## Calculated band gaps of crystals of two elements

This table gives calculated band gaps for 18 crystals of two elements. The method is PBEsol+D3(BJ), and the program is VASP. No calculation enters the mean atomic mass, which is fixed by the formula of each crystal.

| crystal | structure | mean atomic mass (u) | band gap (eV) |
|---|---|---|---|
| Ga3Se | P4mm | 72 | 0.00 |
| SnSe | I4/mmm | 99 | 0.00 |
| InSb3 | Cu3Au type | 120 | 0.00 |
| In3As | Cu3Au type | 105 | 0.00 |
| TaN | WC type | 97 | 0.00 |
| In3Sb | P4/mmm | 117 | 0.00 |
| NbP | I4_1md | 62 | 0.04 |
| InSe | C2/m | 97 | 0.12 |
| PbS | R3m | 120 | 0.21 |
| InSe | P6_3/mmc | 97 | 0.38 |
| MoS2 | P-6m2 | 53 | 0.76 |
| CeO2 | fluorite | 57 | 2.02 |
| ZnS | P6_3mc | 49 | 2.21 |
| ZnS | wurtzite | 49 | 2.29 |
| Al2O3 | P-3m1 | 20 | 2.41 |
| MgSe | zinc blende | 52 | 2.66 |
| Li2S | antifluorite | 15 | 3.15 |
| BN | Cm | 12 | 3.99 |

In general, the mean atomic mass is lower where the band gap is larger, though not in every case. Compare PbS with Ga3Se: a larger band gap for PbS (0.21 eV against 0.00 eV) comes with a higher mean atomic mass (120 u against 72 u). InSe (P6_3/mmc) and NbP also break the trend. The band gap of InSe (P6_3/mmc) is larger (0.38 eV vs. 0.04 eV), but its mean atomic mass is higher (97 u vs. 62 u).